Progress table: defect formation energy and density of states near the Fermi level of tin vacancies

This report covers 8 tin vacancies. For each of them I calculated the defect formation energy and density of states near the Fermi level with PBE+D3(BJ) in GPAW, and the table gives the values.

\begin{tabular}{lrrrr}
\hline
crystal & crystal structure & defect & defect formation energy (eV) & DOS within 0.4 eV of the Fermi level (states/eV per atom) \\
\hline
TiSnSe4 & P-3m1 & Sn vacancy, cell of 23 atoms & 3.983 & 0.591 \\
ReMoSn2S8 & P3m1 & Sn vacancy (site 1 of 2), cell of 35 atoms & 3.483 & 0.445 \\
Pt2SnSe6 & P-3m1 & Sn vacancy, cell of 35 atoms & 3.288 & 0.351 \\
NbSnS4 & P-3m1 & Sn vacancy, cell of 23 atoms & 3.341 & 0.344 \\
Sn2TeSeS2 & P3m1 & Sn vacancy (next to 3 S and 3 Te), cell of 23 atoms & 2.108 & 0.249 \\
Sn2TeS3 & P3m1 & Sn vacancy (next to 3 S and 3 Te), cell of 23 atoms & 1.377 & 0.174 \\
SnO & P4/nmm & Sn vacancy, cell of 31 atoms & 2.043 & 0.120 \\
TiSn3S8 & Pm & Sn vacancy (site 3 of 3), cell of 23 atoms & 2.884 & 0.077 \\
\hline
\end{tabular}

The Sn vacancy in TiSnSe4 comes out with the highest density of states near the Fermi level in the table, 0.591 states/eV per atom, while the lowest density of states near the Fermi level, 0.077 states/eV per atom, belongs to the Sn vacancy in TiSn3S8. As far as I can see, the defect formation energy tends to follow the density of states near the Fermi level: where the density of states near the Fermi level is higher, the defect formation energy is usually higher too. The trend does not hold for the Sn vacancy in Sn2TeS3 and the Sn vacancy in TiSn3S8. Although the density of states near the Fermi level of the Sn vacancy in Sn2TeS3 is higher (0.174 states/eV per atom compared with 0.077 states/eV per atom), its defect formation energy of 1.377 eV is lower than the 2.884 eV of the Sn vacancy in TiSn3S8. I split the table: the mean density of states near the Fermi level is 0.397 states/eV per atom for the 3 crystals that contain selenium and 0.232 states/eV per atom for the remaining ones. All defects I consider are neutral. Their energies refer to atoms exchanged with the pure elements.